We calculated the density and mean nearest-neighbour distance of 9 crystals of space group R-3m using PET-OMat-S as implemented in UPET, and the results are collected in the following table. Unlike the other columns, the mean atomic mass was obtained from the formula rather than from the calculations.

```
crystal    mean atomic mass (u)  density (g/cm³)  mean nearest-neighbour distance (Å)
TiSnC2                     47.6              6.6                                 2.26
Hf2CN                      95.7             13.1                                 2.29
LaTaP2Cl2                  75.5              5.4                                 2.61
AlCuSe2                    62.1              4.6                                 2.35
TiTaC2                     63.2              9.8                                 2.20
Cu2SO                      43.8              6.2                                 2.23
CoPdSi4                    46.3              5.3                                 2.34
Ca2PI                      59.5              3.3                                 3.00
NaNdS2                     57.8              3.9                                 2.88
```

A lower density is mostly found in crystals whose mean nearest-neighbour distance is larger. For Hf2CN and Cu2SO the tendency does not hold. With 2.29 Å, the mean nearest-neighbour distance of Hf2CN is larger than the 2.23 Å of Cu2SO, yet its density, 13.1 g/cm³, is higher than 6.2 g/cm³. The mean nearest-neighbour distance is largest for Ca2PI (3.00 Å) and smallest for TiTaC2 (2.20 Å). TiSnC2 and Hf2CN are almost equal in mean nearest-neighbour distance, at 2.26 Å and 2.29 Å, but their densities of 6.6 g/cm³ and 13.1 g/cm³ are clearly distinct.